Computed with MACE-MPA-0+D3(BJ) (MACE): mean nearest-neighbour distance, density and formation energy for 11 crystals of space group Ima2.

\begin{tabular}{lrrr}
\hline
crystal & mean nearest-neighbour distance (Å) & density (g/cm³) & formation energy (eV/atom) \\
\hline
SiO2 & 1.620 & 1.857 & -2.967 \\
SiGeO4 & 1.657 & 2.204 & -2.331 \\
SnSiO4 & 1.731 & 2.466 & -2.150 \\
CO2 & 1.398 & 2.576 & -1.019 \\
HfSiO4 & 1.732 & 2.963 & -3.101 \\
GeO2 & 1.757 & 3.006 & -1.777 \\
Ca2In2O5 & 2.133 & 5.009 & -2.366 \\
Sr2In2O5 & 2.175 & 5.662 & -2.343 \\
CdHgS2 & 2.549 & 6.089 & -0.441 \\
Ba2In2O5 & 2.230 & 6.190 & -2.273 \\
Lu2SO2 & 2.285 & 8.556 & -3.256 \\
\hline
\end{tabular}

Where the density is higher, the mean nearest-neighbour distance is mostly larger as well. CO2 and SiGeO4 go against this: CO2 has the higher density (2.576 g/cm³ vs 2.204 g/cm³), yet its mean nearest-neighbour distance is smaller (1.398 Å vs 1.657 Å). For the 4 entries that contain silicon, the density averages 2.373 g/cm³. The remaining ones average 5.298 g/cm³.